Each row gives minimum optical phonon frequency and mean nearest-neighbour distance for one of 6 crystals that contain oxygen. The values come from SevenNet-0 calculations in SevenNet 0.13.0.

| crystal | structure | min. optical phonon at Γ (cm⁻¹) | mean nearest-neighbour distance (Å) |
|---|---|---|---|
| BPO4 | I-4 | 202.5 | 1.484 |
| ReO3 | ReO3 type | 117.8 | 1.896 |
| Mn2CdO4 | I4_1/a | 110.5 | 2.006 |
| BaSr3O4 | Pm-3m | 84.2 | 2.664 |
| CoRuBi2O6 | P4/mmm | -279.8 | 2.107 |
| HfTiGe2O6 | Fm-3m | -296.4 | 2.126 |

Of all crystals listed, BaSr3O4 has the largest mean nearest-neighbour distance (2.664 Å) and BPO4 the smallest (1.484 Å). In most cases, the crystal with the higher minimum optical phonon frequency has the smaller mean nearest-neighbour distance. BaSr3O4 and CoRuBi2O6 go against this tendency. BaSr3O4 has the higher minimum optical phonon frequency of the two (84.2 cm⁻¹ against -279.8 cm⁻¹). Yet its mean nearest-neighbour distance is larger: 2.664 Å against 2.107 Å. In the table below, a phonon frequency with a minus sign is imaginary. The structure is then not stable in the form given.